### Comparing density, lattice parameter c and mean nearest-neighbour distance across crystals with the rutile structure

The density, lattice parameter c and mean nearest-neighbour distance shown below were not measured but calculated, with r2SCAN+rVV10 in VASP, for 9 crystals with the rutile structure.

```
crystal  density (g/cm³)  c (Å)  mean nearest-neighbour distance (Å)
TiSe2                5.1  3.563                                2.489
TiO2                 4.3  2.959                                1.950
GeO2                 6.2  2.877                                1.880
NiO2                 5.8  2.875                                1.840
RuO2                 7.1  3.111                                1.930
SiO2                 4.3  2.673                                1.761
PbO2                 9.3  3.413                                2.168
MgSi2                1.8  5.459                                2.286
ZrO2                 5.3  3.258                                2.099
```

If we sort the table by density, PbO2 comes out on top with 9.3 g/cm³, and MgSi2 sits at the bottom with 1.8 g/cm³. Sorting the table by mean nearest-neighbour distance leaves the values of density in no recognisable order, so the two appear unrelated in this set.